Densities of states near the Fermi level of crystals that contain aluminium

For 8 crystals that contain aluminium I computed the densities of states near the Fermi level using PBE+SOC as implemented in GPAW 26.7.0. The values are collected below. I used structures relaxed with PBE as input for these calculations. The column with mean atomic mass is taken from the formula, not from any calculation.

| crystal | mean atomic mass (u) | DOS within 0.2 eV of the Fermi level (states/eV per atom) |
|---|---|---|
| Al2CuRu3 (P-3m1) | 70.12 | 1.12 |
| TiAl2Ru3 (P-3m1) | 67.51 | 0.62 |
| NbAl2Ru3 (P-3m1) | 75.01 | 0.46 |
| CaLiAlAs2 (Pmmm) | 44.77 | 0.45 |
| CaAlCuAs2 (Pmmm) | 56.09 | 0.35 |
| CaAlAgAs2 (Pmmm) | 64.95 | 0.34 |
| LiAlAg2 (P4/mmm) | 62.42 | 0.26 |
| NbAlB4 (Pmmm) | 27.19 | 0.22 |

The highest density of states near the Fermi level here belongs to Al2CuRu3, at 1.12 states/eV per atom. At the other end is NbAlB4, with 0.22 states/eV per atom. On the whole, the mean atomic mass is higher where the density of states near the Fermi level is higher.

CaLiAlAs2 does not fit this: its density of states near the Fermi level is higher than that of CaAlAgAs2 (0.45 states/eV per atom against 0.34 states/eV per atom), yet its mean atomic mass is lower (44.77 u against 64.95 u). Mean density of states near the Fermi level: 0.73 states/eV per atom over the 3 crystals that contain ruthenium, 0.32 states/eV per atom over the rest.